The table lists the volume per atom and formation energy of 17 crystals of space group Cmce, as calculated with MACE-MPA-0 in MACE. The mean atomic mass column follows directly from the formula, not from the calculations.

```
crystal	volume per atom (Å³)	formation energy (eV/atom)	mean atomic mass (u)
CoGe2	14.596	-0.1671	68
Na2LiGaAs2	21.300	-0.5635	45
LaAs2	25.187	-1.0102	96
K2SnTe3	39.049	-0.7193	97
Sr2Tl2CuO6	15.107	-1.5970	68
Ag2S	19.396	0.0227	83
Ca2IrO4	12.906	-2.1412	48
Ca2TaO4	13.720	-2.9741	46
PtGe2	17.920	-0.2997	113
PdGe2	17.801	-0.2320	84
Ca2OsO4	12.817	-2.2061	48
LaTeO	23.323	-2.5003	94
SiO2	17.679	-2.9736	20
Sr2SnO4	15.339	-2.5395	51
LaSb2	31.017	-0.8756	127
Ag2Te	24.632	-0.0455	114
YBi2	30.689	-0.5731	169
```

The largest volume per atom in the table is found for K2SnTe3 (39.049 Å³), the smallest for Ca2OsO4 (12.817 Å³). The mean atomic mass mostly increases along with the volume per atom. An exception is Na2LiGaAs2: its volume per atom is larger than that of CoGe2 (21.300 Å³ against 14.596 Å³), yet its mean atomic mass is lower (45 u against 68 u). A similar volume per atom does not imply a similar mean atomic mass: PdGe2 and SiO2 have 17.801 Å³ and 17.679 Å³ but 84 u and 20 u.